## Computed density, effective electron mass and band gap of crystals of three elements

Below are the density, effective electron mass and band gap of 9 crystals of three elements, all calculated with TPSS in VASP 6.6.1.

| crystal | density (g/cm³) | electron mass (mₑ) | band gap (eV) |
|---|---|---|---|
| BeSO4 (I-4) | 2.35 | 0.62 | 7.32 |
| SiGeO4 (Imm2) | 2.35 | 0.63 | 3.90 |
| Ga4CO4 (Cmc2_1) | 4.69 | 0.26 | 2.80 |
| RbAgO (I4/mmm) | 4.58 | 0.55 | 1.63 |
| InAlN2 (Pmc2_1) | 5.43 | 0.16 | 1.22 |
| CaPbTe2 (P4/mmm) | 6.14 | 0.14 | 1.14 |
| Ga3InP4 (P3m1) | 4.23 | 0.16 | 0.94 |
| GaInN2 (Pmc2_1) | 6.46 | 0.05 | 0.33 |
| InCuO2 (R-3m) | 6.22 | 0.49 | 0.32 |

The largest band gap belongs to BeSO4 (7.32 eV), while InCuO2 has the smallest (0.32 eV). Crystals with a larger band gap mostly have a lower density, though not in every case. Ga4CO4 and Ga3InP4 go the other way. The band gap is 2.80 eV for Ga4CO4 and 0.94 eV for Ga3InP4, so larger for Ga4CO4, but the density of Ga4CO4 is higher, 4.69 g/cm³ against 4.23 g/cm³.